**Table of formation energy and lattice parameter a for crystals of space group P-3c1**

The table lists the formation energy and lattice parameter a of 8 crystals of space group P-3c1, calculated with PBE in VASP.

\begin{tabular}{lrr}
\hline
crystal & formation energy (eV/atom) & a (Å) \\
\hline
CaAl2Si2O8 & -3.01 & 5.157 \\
CaGa2Si2O8 & -2.53 & 5.220 \\
CaIn2Si2O8 & -2.36 & 5.395 \\
LiNi2P & -0.46 & 6.731 \\
Mg8InNi3 & -0.13 & 7.765 \\
Ni2CuAs & -0.08 & 6.995 \\
ZnCr5As3 & 0.08 & 7.540 \\
Cr5In3Ge & 0.41 & 8.188 \\
\hline
\end{tabular}

On the whole, the lattice parameter a is larger where the formation energy is higher. Against this tendency, Ni2CuAs has a higher formation energy than Mg8InNi3 (-0.08 eV/atom against -0.13 eV/atom) and still a smaller lattice parameter a (6.995 Å against 7.765 Å). For CaAl2Si2O8 -3.01 eV/atom, CaGa2Si2O8 -2.53 eV/atom, CaIn2Si2O8 -2.36 eV/atom, where a single element moves down its group, the formation energy rises every time. Of all the crystals listed, Cr5In3Ge has the highest formation energy (0.41 eV/atom) and CaAl2Si2O8 the lowest (-3.01 eV/atom).

Calculations of this kind do not show whether all of these crystals can be made, and some of them exist only on paper.